The table lists outward shift of the neighbours, maximum shift of a host atom and defect formation energy for 15 hafnium vacancies, all calculated with PET-OMat-S in UPET 0.3.1.

| crystal | crystal structure | defect | mean outward shift of neighbours (Å) | max. shift of a host atom (Å) | defect formation energy (eV) |
|---|---|---|---|---|---|
| Hf2S | P6_3/mmc | Hf vacancy, cell of 23 atoms | 0.015 | 0.1 | 1.174 |
| HfS2 | – | Hf vacancy, sheet, cell of 35 atoms | −0.159 | 0.5 | 6.051 |
| Hf3TaNb2N6 | P3m1 | Hf vacancy (site 3 of 3), cell of 47 atoms | 0.060 | 0.1 | 2.664 |
| Hf3TiC4 | R-3m | Hf vacancy (site 2 of 2), cell of 31 atoms | 0.095 | 0.1 | 9.344 |
| HfNb2O6 | P4_2/mnm | Hf vacancy, cell of 35 atoms | 0.162 | 0.4 | 4.092 |
| Hf2Ti2NbN5 | Imm2 | Hf vacancy (site 1 of 2), cell of 49 atoms | 0.046 | 0.1 | 2.372 |
| YZrHf2 | Pmm2 | Hf vacancy (next to 6 Hf, 2 Y and 4 Zr), cell of 31 atoms | 0.034 | 0.1 | 2.307 |
| HfTiO4 | P-42_1m | Hf vacancy, cell of 23 atoms | 0.195 | 0.5 | 15.946 |
| Hf3CN2 | P-3m1 | Hf vacancy (next to 6 N), cell of 23 atoms | 0.111 | 0.1 | 2.690 |
| Hf2Ti2CN3 | R3m | Hf vacancy (next to 6 N), cell of 31 atoms | 0.085 | 0.1 | 3.148 |
| Hf2Mo2C3 | R3m | Hf vacancy (3-fold site), cell of 27 atoms | −0.076 | 0.2 | 3.708 |
| Hf | hcp | Hf vacancy, cell of 35 atoms | 0.014 | 0.1 | 2.324 |
| HfSeS | – | Hf vacancy (next to 4 S and 2 Se), sheet, cell of 26 atoms | 0.351 | 1.6 | 6.806 |
| BaHfS3 | I4/mcm | Hf vacancy, cell of 29 atoms | −0.081 | 0.5 | 8.348 |
| Hf3InN4 | Pm-3m | Hf vacancy, cell of 31 atoms | 0.092 | 0.1 | 1.901 |

The Hf vacancy in HfTiO4 has the highest defect formation energy of the set, 15.946 eV, while the lowest defect formation energy is that of the Hf vacancy in Hf2S, 1.174 eV. As a rule, though with exceptions, the maximum shift of a host atom is larger in crystals whose defect formation energy is higher. Compared with the Hf vacancy in Hf2Mo2C3, the Hf vacancy in Hf3TiC4 has a higher defect formation energy, 9.344 eV against 3.708 eV, and nevertheless a smaller maximum shift of a host atom, 0.1 Å against 0.2 Å.

All defects are taken as neutral. Energies refer to atoms exchanged with the pure elements.